This page gives calculated elastic constant C13, formation energy and elastic constant C33 for 19 crystals that contain titanium. The calculations were done in SevenNet 0.13.0 at the SevenNet-0 level. The mean atomic mass is not a calculated result. It follows directly from the formula.

| crystal | C13 (GPa) | formation energy (eV/atom) | mean atomic mass (u) | C33 (GPa) |
|---|---|---|---|---|
| SrTi2PbO6 (I4mm) | 64 | -2.76 | 48.7 | 37 |
| TiSn3Se8 (R-3m) | 14 | -0.57 | 86.3 | 44 |
| Ca2ZrTiO6 (P4mm) | 59 | -3.15 | 31.5 | 48 |
| TiCu2SnO6 (R3) | 66 | -1.53 | 39.0 | 124 |
| ScTi6Sn6 (P6/mmm) | 66 | -0.46 | 80.3 | 127 |
| La2TiPbO6 (R-3) | 45 | -2.85 | 62.9 | 136 |
| TiAu8 (I4/mmm) | 135 | -0.17 | 180.4 | 156 |
| TiZn2Co (P4/mmm) | 134 | -0.16 | 59.4 | 164 |
| TiNbCu2 (P4mm) | 152 | -0.07 | 67.0 | 169 |
| Ti3Cu2 (I4/mmm) | 137 | -0.13 | 54.1 | 202 |
| Ti2Ta2NbNi5 (P4/mmm) | 184 | -0.22 | 84.4 | 213 |
| TiNb2O6 (P-3m1) | 170 | -2.51 | 36.6 | 275 |
| BaTiAl2O6 (P4/mmm) | 114 | -2.56 | 33.5 | 279 |
| ZrTi2NbO8 (I-4m2) | 119 | -2.87 | 34.0 | 288 |
| Hf6TiC7 (R-3m) | 170 | -0.97 | 85.9 | 400 |
| Ti2VCN2 (P-3m1) | 233 | -1.25 | 31.1 | 412 |
| TiNbCr2C2 (P4mm) | 194 | -0.49 | 44.8 | 418 |
| ZrHfTiN3 (I4mm) | 168 | -1.76 | 59.9 | 466 |
| TiTaVN3 (P-6) | 191 | -1.06 | 53.6 | 510 |

There is a rough trend that the elastic constant C13 is higher where the elastic constant C33 is higher. The trend breaks for BaTiAl2O6 and TiNbCu2. BaTiAl2O6 has an elastic constant C33 of 279 GPa and TiNbCu2 one of 169 GPa, yet the elastic constant C13 is 114 GPa for BaTiAl2O6 and 152 GPa for TiNbCu2, so lower for BaTiAl2O6. The highest elastic constant C13 in the table belongs to Ti2VCN2 (233 GPa), the lowest elastic constant C13 to TiSn3Se8 (14 GPa).